## Table of mean nearest-neighbour distance and surface energy for films with (110) faces that contain sulfur

Calculated here with SevenNet-l3i5 in SevenNet: mean nearest-neighbour distance and surface energy of 7 films with (110) faces that contain sulfur, one row per crystal.

```
crystal         crystal structure    film  mean nearest-neighbour distance (Å)  surface energy (J/m²)
Ba2S3(110)                 I4_1md   4.2 Å                                2.661                    0.2
SiS2(110)                   I-42d  12.0 Å                                2.106                    0.5
Pb7Se2S5(110)                C2/m   8.2 Å                                2.760                    0.3
PbS(110)                rock salt   6.3 Å                                2.899                    0.5
NiCuSe2S2(110)               P2/m  11.6 Å                                2.276                    0.1
PbSnS2(110)                P4/mmm  11.8 Å                                2.666                    0.1
AgGaS2(110)                 I-42d  10.0 Å                                2.331                    0.4
```

Plotted against each other, mean nearest-neighbour distance and surface energy scatter without a clear trend in this set.